## Band gap and density in crystals that contain tellurium

For 9 crystals that contain tellurium, the band gap and density given below were calculated with r2SCAN+rVV10, using the unnamed code. Unlike the other columns, the mean atomic mass is obtained directly from the formula and not from the calculations.

```
crystal,mean atomic mass (u),band gap (eV),density (g/cm³)
Sn3Pb3Te5S (Pmmm),137.3,0.000,7.19
ZrTe2 (Pa-3),115.5,0.000,6.35
Sn2Te5SeC (P3m1),107.4,0.000,6.39
ReMo3Te8 (Pmm2),124.6,0.000,8.08
CdSnTe2 (P-6m2),121.6,0.000,5.00
ReW3Te4Se4 (P3m1),130.3,0.000,9.35
Pt2Mo2Te7Se (Pm),129.5,0.000,8.34
VTe2 (Pa-3),102.0,0.464,6.60
SnPbTeS (R3m),121.4,0.509,6.91
```

The density is highest for ReW3Te4Se4, at 9.35 g/cm³, and lowest for CdSnTe2, at 5.00 g/cm³. A higher mean atomic mass tends to accompany a higher density, though not in every case.

Although CdSnTe2 has a higher mean atomic mass than VTe2 (121.6 u and 102.0 u), its density of 5.00 g/cm³ is lower than the 6.60 g/cm³ of VTe2. For CdSnTe2, the heavier atoms are more than offset by a larger volume per atom, 40.36 Å³ compared with 25.66 Å³ for VTe2, and CdSnTe2 is consequently less dense than VTe2. Another exception concerns Sn3Pb3Te5S and Pt2Mo2Te7Se. The mean atomic mass of Sn3Pb3Te5S, 137.3 u, is higher than that of Pt2Mo2Te7Se, 129.5 u, yet the density of Sn3Pb3Te5S, 7.19 g/cm³, is lower than that of Pt2Mo2Te7Se, 8.34 g/cm³. The lower density of Sn3Pb3Te5S relative to Pt2Mo2Te7Se, despite its heavier atoms, follows from its volume per atom: 31.73 Å³ for Sn3Pb3Te5S compared with 25.79 Å³ for Pt2Mo2Te7Se. CdSnTe2 and SnPbTeS differ little in mean atomic mass, 121.6 u compared with 121.4 u, but considerably in density, 5.00 g/cm³ compared with 6.91 g/cm³. Among the crystals, the 4 that contain tin average 6.37 g/cm³ in density, against 7.74 g/cm³ for the remainder.